## Ionisation energy, band gap and electron affinity for a set of films that contain aluminium

In this example we computed the ionisation energy, band gap and electron affinity of 10 films that contain aluminium. Every calculation used rSCAN and was run in GPAW. As a first step, done beforehand, the crystal structures had been relaxed with PBEsol.

| crystal | crystal structure | film | ionisation energy (eV) | band gap (eV) | electron affinity (eV) |
|---|---|---|---|---|---|
| AlGa2AsP2(11-20) | P3m1 | 5.9 Å | 5.68 | 0.57 | 5.11 |
| Al4AsP3(010) | Cm | 9.8 Å | 5.93 | 1.22 | 4.71 |
| AlWN2(11-20) | P3m1 | 5.9 Å | 3.93 | 0.45 | 3.48 |
| Al2GaAsP2(010) | Imm2 | 17.6 Å | 5.62 | 1.26 | 4.36 |
| AlGaO3(100) | C2/m | 5.8 Å | 7.27 | 3.82 | 3.45 |
| Al2O3(100) | C2/m | 11.5 Å | 7.34 | 5.14 | 2.20 |
| AlP(110) | zinc blende | 11.6 Å | 6.07 | 1.56 | 4.51 |
| GaAlP2(100) | Pmn2_1 | 3.8 Å | 6.20 | 2.39 | 3.81 |
| AlGaInP3(11-20) | P3m1 | 7.9 Å | 5.77 | 1.61 | 4.16 |
| LiAlO2(001) | P4_12_12 | 9.4 Å | 6.68 | 4.49 | 2.20 |

When we sorted the crystals by band gap, the ionisation energy mostly rose along with it: where the band gap was larger, the ionisation energy was usually higher too. The trend breaks for Al2GaAsP2(010) and AlGa2AsP2(11-20). Although the band gap of Al2GaAsP2(010) is larger (1.26 eV, compared with 0.57 eV for AlGa2AsP2(11-20)), the ionisation energy of Al2GaAsP2(010) is lower (5.62 eV, compared with 5.68 eV). We split the table into two groups. The 3 crystals that contain oxygen had a mean band gap of 4.48 eV, and the rest had a mean of 1.29 eV.